**Calculated elastic constant C12, maximum zone-centre phonon frequency without LO shift and density of crystals of the CsCl type that contain copper**

The table below lists the elastic constant C12, maximum zone-centre phonon frequency without LO shift and density of 8 crystals of the CsCl type that contain copper, which I calculated with MACE-MPA-0 in MACE 0.3.16.

```
crystal	C12 (GPa)	max. phonon at Γ, no LO shift (cm⁻¹)	density (g/cm³)
HfCu	104.0	119.00	11.918
CuPd	135.3	196.60	10.217
CuAg	101.7	172.07	9.400
NbCu	172.9	186.43	8.531
ZnCu	107.4	188.10	8.226
TiCu	112.6	179.62	6.337
AlCu	118.8	223.67	5.683
ScCu	53.7	149.15	5.195
```

NbCu has the highest elastic constant C12 in the table, at 172.9 GPa, while the lowest elastic constant C12, 53.7 GPa, belongs to ScCu. There is a general tendency for the maximum zone-centre phonon frequency without LO shift to be higher when the elastic constant C12 is higher. This does not hold for NbCu and AlCu. Although the elastic constant C12 of NbCu is higher (172.9 GPa compared with 118.8 GPa), its maximum zone-centre phonon frequency without LO shift of 186.43 cm⁻¹ is lower than the 223.67 cm⁻¹ of AlCu.